We calculated electron affinity and minimum direct gap for 8 films with (10-10) faces that contain carbon. The method was PBEsol. The program was GPAW. The results are listed below.

```
crystal           crystal structure              film  electron affinity (eV)  minimum direct gap (eV)
TaSiC2(10-10)                P6_3mc             5.5 Å                    4.99                     0.28
NbSiC2(10-10)                P6_3mc             5.5 Å                    4.97                     0.41
ZrSiC2(10-10)                P6_3mc             8.5 Å                    2.96                     0.46
SiGe5C6(10-10)                 P31m            14.3 Å                    4.22                     0.79
Al6SeC3S2(10-10)               P31m            10.4 Å                    3.31                     1.54
C(10-10)                   P6_3/mmc   8.7 Å, H-capped                    0.85                     2.18
SnC(10-10)                 wurtzite   6.1 Å, H-capped                    2.33                     2.29
GeC(10-10)                 wurtzite  11.2 Å, H-capped                    1.87                     2.51
```

The electron affinity ranges from 0.85 eV for C(10-10) to 4.99 eV for TaSiC2(10-10). A larger minimum direct gap tends to go with a smaller electron affinity. Compare SiGe5C6(10-10) with ZrSiC2(10-10). The minimum direct gap of SiGe5C6(10-10), 0.79 eV, is larger than the 0.46 eV of ZrSiC2(10-10). The electron affinity of SiGe5C6(10-10), 4.22 eV, is larger than the 2.96 eV of ZrSiC2(10-10). This goes against the tendency. The mean electron affinity is 4.29 eV for the 4 crystals that contain silicon. For the remaining crystals it is 2.09 eV.